The table covers 11 crystals that contain gallium. Each row gives the bulk modulus, formation energy, estimated Vickers hardness and mean nearest-neighbour distance as calculated with PET-OMat-S+D3(BJ) in UPET.

```
crystal       structure  bulk modulus (GPa)  formation energy (eV/atom)  estimated Vickers hardness (GPa)  mean nearest-neighbour distance (Å)
GaInBP3            P3m1                88.4                       -0.02                              4.38                                 2.19
AlGa4In2P7         Imm2                77.1                       -0.35                              6.37                                 2.40
GaIn4Sb3As2          Cm                47.3                       -0.09                              3.39                                 2.64
GaIn2P3           I-4m2                69.7                       -0.24                              5.33                                 2.46
Ga2AsP             P3m1                72.7                       -0.34                              6.50                                 2.40
GaIn4AsP4            Cm                64.4                       -0.21                              4.88                                 2.49
Al2Ga5InSb8          Cm                50.1                       -0.06                              3.95                                 2.67
GaInAs2            P3m1                60.7                       -0.19                              4.44                                 2.51
GaIn2N3           I-4m2               139.6                       -0.19                              9.73                                 2.07
Ga2In3Sb2As3        R3m                50.5                       -0.11                              3.65                                 2.58
Al2GaAs3             Cc                71.0                       -0.37                              6.00                                 2.45
```

The estimated Vickers hardness ranges from 3.39 GPa for GaIn4Sb3As2 up to 9.73 GPa for GaIn2N3. There is a tendency for the estimated Vickers hardness to be higher where the bulk modulus is higher. Compare GaInBP3 with GaIn2P3: at 88.4 GPa against 69.7 GPa, the bulk modulus of GaInBP3 is higher, while its estimated Vickers hardness of 4.38 GPa is lower than the 5.33 GPa of GaIn2P3. Averaged over the 3 entries that contain antimony, the estimated Vickers hardness is 3.66 GPa. The remaining crystals average 5.95 GPa.